Nitrogen vacancies in crystals that contain nitrogen: defect formation energy and outward shift of the neighbours

Below are calculated values of defect formation energy and outward shift of the neighbours for 11 nitrogen vacancies in crystals that contain nitrogen. The calculations used PBE in GPAW.

\begin{tabular}{lrrrr}
\hline
crystal & crystal structure & defect & defect formation energy (eV) & mean outward shift of neighbours (Å) \\
\hline
Ge2SnN4 & Imma & N vacancy (next to 3 Ge and 1 Sn), cell of 27 atoms & 1.3 & 0.01 \\
Sc4AlInN6 & Cmmm & N vacancy (site 1 of 4), cell of 23 atoms & 1.8 & 0.04 \\
Ge3N4 & P31c & N vacancy (site 4 of 4), cell of 27 atoms & 2.5 & -0.09 \\
ScAlInN3 & P3m1 & N vacancy (next to 3 In and 3 Sc), cell of 23 atoms & 2.5 & 0.00 \\
Ge2N2O & Cmc2\_1 & N vacancy, cell of 29 atoms & 2.5 & -0.10 \\
Si3Ge3N8 & P-6 & N vacancy (next to 2 Ge and 1 Si), cell of 27 atoms & 2.7 & 0.13 \\
Si3N4 & Fd-3m & N vacancy, cell of 27 atoms & 3.2 & 0.00 \\
Zr2TiN3 & P-3m1 & N vacancy (next to 6 Zr), cell of 23 atoms & 3.2 & 0.04 \\
Al2PN & R3m & N vacancy, cell of 27 atoms & 3.2 & 0.08 \\
Zr6CN3 & R3 & N vacancy (site 2 of 3), cell of 29 atoms & 3.6 & 0.07 \\
Mg2SiGeN4 & Pc & N vacancy (site 3 of 4), cell of 31 atoms & 3.9 & -0.03 \\
\hline
\end{tabular}

In this set, the outward shift of the neighbours does not follow the defect formation energy in any clear way. The 3 crystals that contain silicon have a mean defect formation energy of 3.3 eV. The others have a mean of 2.6 eV. The N vacancy in Mg2SiGeN4 has the highest defect formation energy in the table, at 3.9 eV. The N vacancy in Ge2SnN4 has the lowest, at 1.3 eV. Each defect is neutral. The pure elements serve as the source and sink of atoms in the energies.